### Band gaps for a set of crystals that contain fluorine

For 17 crystals that contain fluorine, the band gaps were calculated with PBE+D3(BJ), using VASP, and are given in the following table. The column of mean atomic masses does not derive from the calculations. It follows from the composition given by the formula.

| crystal | structure | band gap (eV) | mean atomic mass (u) |
|---|---|---|---|
| BeF | R-3m | 0.0 | 14.0 |
| PbF2 | fluorite | 4.4 | 81.7 |
| HClF2 | P6/mmm | 1.1 | 18.6 |
| CaF2 | CdI2 type | 6.6 | 26.0 |
| AgH8O4F | P1 | 3.1 | 14.2 |
| BaF2 | fluorite | 6.7 | 58.4 |
| Cl3F | P2/m | 0.8 | 31.3 |
| TlF | rock salt | 2.6 | 111.7 |
| Na2F | CdI2 type | 0.0 | 21.7 |
| KBF3 | P3m1 | 0.0 | 21.4 |
| CaF2 | fluorite | 7.2 | 26.0 |
| ZrF2 | P3m1 | 0.3 | 43.1 |
| BeC2F2 | P-3m1 | 0.0 | 14.2 |
| H3OF | P1 | 5.4 | 7.6 |
| H2CClF | P2_1 | 6.0 | 13.7 |
| RbCdCO3F | P-6m2 | 1.7 | 39.6 |
| CaF4 | Im-3m | 0.0 | 23.2 |

For the crystals in the table, the mean atomic mass does not follow the band gap in any evident way. Not all of these crystals are necessarily accessible in practice. Calculations of this kind do not settle the question, and some of the crystals exist only on paper.